### Minimum direct gaps of crystals of space group I-4 that contain phosphorus

We calculated the minimum direct gaps of 10 crystals of space group I-4 that contain phosphorus. The method was PBE, and the runs were done in CP2K 2026.2. The structures were relaxed beforehand. That was done with PBEsol. One column is different. The mean atomic mass comes from the formula, not from the calculations.

| crystal | mean atomic mass (u) | minimum direct gap (eV) |
|---|---|---|
| BPO4 | 17.63 | 7.6 |
| AlPO4 | 20.33 | 5.8 |
| LiZnPO4 | 23.90 | 5.2 |
| Al2AsPO8 | 23.99 | 4.8 |
| GaPO4 | 27.45 | 5.1 |
| BPS4 | 28.34 | 2.4 |
| AlGa4P5 | 46.07 | 2.1 |
| AlCuSn2P4 | 56.48 | 0.7 |
| BPSe4 | 59.61 | 1.5 |
| InCuSn2P4 | 67.46 | 0.3 |

BPO4 has the largest minimum direct gap here, 7.6 eV. InCuSn2P4 has the smallest, 0.3 eV. The minimum direct gap and the mean atomic mass tend to go opposite ways. A larger minimum direct gap usually comes with a lower mean atomic mass. There can be exceptions. Not every pair follows this. For GaPO4, the minimum direct gap is 5.1 eV, above the 4.8 eV of Al2AsPO8. But the mean atomic mass of GaPO4 is 27.45 u, which is higher than the 23.99 u of Al2AsPO8. Now split the table. 5 crystals contain oxygen. Their mean minimum direct gap is 5.7 eV. The others average 1.4 eV.